For this exercise we take 6 crystals that contain lithium and tabulate their minimum direct gap, mean nearest-neighbour distance, effective hole mass and effective electron mass. Every value was calculated with PBEsol, using Quantum ESPRESSO 7.5.

| crystal | minimum direct gap (eV) | mean nearest-neighbour distance (Å) | hole mass (mₑ) | electron mass (mₑ) |
|---|---|---|---|---|
| Li2TiGeO5 (P4/nmm) | 3.89 | 1.8081 | 1.52 | 2.397 |
| Li2TaCo3O8 (R-3m) | 0.74 | 1.9046 | 2.66 | 1.821 |
| Li4SiO4 (Cmcm) | 5.37 | 1.7749 | 2.66 | 0.617 |
| Li8GeO6 (P6_3cm) | 3.64 | 1.8825 | 2.21 | 0.610 |
| LiLaNb2O7 (I-4m2) | 1.83 | 2.0057 | 1.50 | 0.500 |
| Li4SO (P-43m) | 2.92 | 1.8452 | 1.66 | 0.430 |

The minimum direct gap and the mean nearest-neighbour distance broadly move in opposite directions: the crystals with a larger minimum direct gap are, for the most part, those with a smaller mean nearest-neighbour distance. Compare Li8GeO6 with Li4SO. The minimum direct gap of Li8GeO6 is larger (3.64 eV against 2.92 eV), while its mean nearest-neighbour distance is larger (1.8825 Å against 1.8452 Å). The largest mean nearest-neighbour distance in the table belongs to LiLaNb2O7, at 2.0057 Å, and the smallest to Li4SiO4, at 1.7749 Å.